This table holds calculated density and elastic constant C11 for 13 crystals of four elements. The method was SevenNet-l3i5, and the program was SevenNet.

```
crystal	structure	density (g/cm³)	C11 (GPa)
TiAlCo8Mo2	P3m1	8.44	347
Al2InSb2As	P3m1	4.48	76
Ga4Sb2AsP	R3m	5.11	87
Fe2BiSbO6	R3	7.29	222
Na4SrCS	P-6m2	2.28	16
Hf3Ti3Si2C4	P3m1	8.06	310
Ba2ScBiO6	P4/mmm	6.67	226
KGdSeO	R3m	5.31	92
ScGaBi2O6	R3	7.92	202
MgBeGe2As4	I-4	4.33	72
TiTaNbC3	I4mm	8.99	508
Mn2GaNiN	P4/mmm	7.54	389
AlCoAgPt	P4mm	11.34	237
```

AlCoAgPt has the highest density in the table, 11.34 g/cm³. The lowest belongs to Na4SrCS, with 2.28 g/cm³. Where the elastic constant C11 is higher, the density is mostly higher too. Mn2GaNiN and AlCoAgPt go against this tendency. The elastic constant C11 of Mn2GaNiN is 389 GPa and that of AlCoAgPt is 237 GPa, but the density of Mn2GaNiN, 7.54 g/cm³, is lower than that of AlCoAgPt, 11.34 g/cm³. The 3 crystals that contain arsenic have a mean density of 4.64 g/cm³, the others one of 7.38 g/cm³.